For this table we calculated the mean nearest-neighbour distance, density of states near the Fermi level and surface energy of 6 films with (111) faces that contain copper, using PBEsol as implemented in VASP.

| crystal | crystal structure | film | mean nearest-neighbour distance (Å) | DOS within 0.2 eV of the Fermi level (states/eV per atom) | surface energy (J/m²) |
|---|---|---|---|---|---|
| Cu(111) | fcc | 8.2 Å | 2.501 | 0.3 | 1.616 |
| CuAu3(111) | Cu3Au type | 4.6 Å | 2.693 | 0.3 | 1.033 |
| Cu3Pt(111) | Cu3Au type | 8.5 Å | 2.562 | 0.4 | 1.713 |
| Al2Cu(111) | antifluorite | 16.5 Å | 2.468 | 0.4 | 1.386 |
| NiCu3(111) | Cu3Au type | 8.2 Å | 2.469 | 0.5 | 1.803 |
| CoCu3(111) | Cu3Au type | 6.1 Å | 2.480 | 1.1 | 1.808 |

On the whole, density of states near the Fermi level and surface energy rise together here: a higher density of states near the Fermi level usually comes with a higher surface energy. An example that goes the other way: the density of states near the Fermi level of Al2Cu(111) (0.4 states/eV per atom) is higher than that of Cu(111) (0.3 states/eV per atom), and still Al2Cu(111) has a lower surface energy, 1.386 J/m² compared with 1.616 J/m².